**Table of electron affinity and minimum direct gap for films with (100) faces that contain oxygen**

This memo covers 10 films with (100) faces that contain oxygen. For each one the table gives the electron affinity and minimum direct gap, calculated with PBE in GPAW.

```
crystal               crystal structure                    film  electron affinity (eV)  minimum direct gap (eV)
CdSnO3(100)                        C2/m                   5.8 Å                    5.96                      1.1
Mg3ZnO4(100)                          –  8 Å, Mg at the surface                    2.50                      2.7
AlPO4(100)                          I-4                   7.6 Å                    4.69                      3.7
Sr2HfTiO6(100)                     I4/m                   8.5 Å                    3.11                      2.9
SrBiBrO2(100)                      Cmcm                   5.9 Å                    3.83                      2.4
Ga2O3(100)                         C2/m                  12.1 Å                    5.25                      1.9
SnO2(100)                             –   7 Å, O at the surface                    6.42                      1.7
NbVO5(100)                       Pmn2_1                   7.4 Å                    4.91                      2.1
Sr3Ca3Ti6Se4O14(100)                  –  8 Å, Se at the surface                    5.76                      0.9
TiO2(100)                      P4_2/mnm                   4.6 Å                    4.75                      3.2
```

I find the largest minimum direct gap for AlPO4(100), 3.7 eV, and the smallest minimum direct gap for Sr3Ca3Ti6Se4O14(100), 0.9 eV. Minimum direct gap and electron affinity broadly move in opposite directions. Most crystals with a larger minimum direct gap have a smaller electron affinity. I find that AlPO4(100) and Mg3ZnO4(100) break the tendency. AlPO4(100) has the larger minimum direct gap (3.7 eV to 2.7 eV), while its electron affinity, 4.69 eV, is larger than that of Mg3ZnO4(100), 2.50 eV.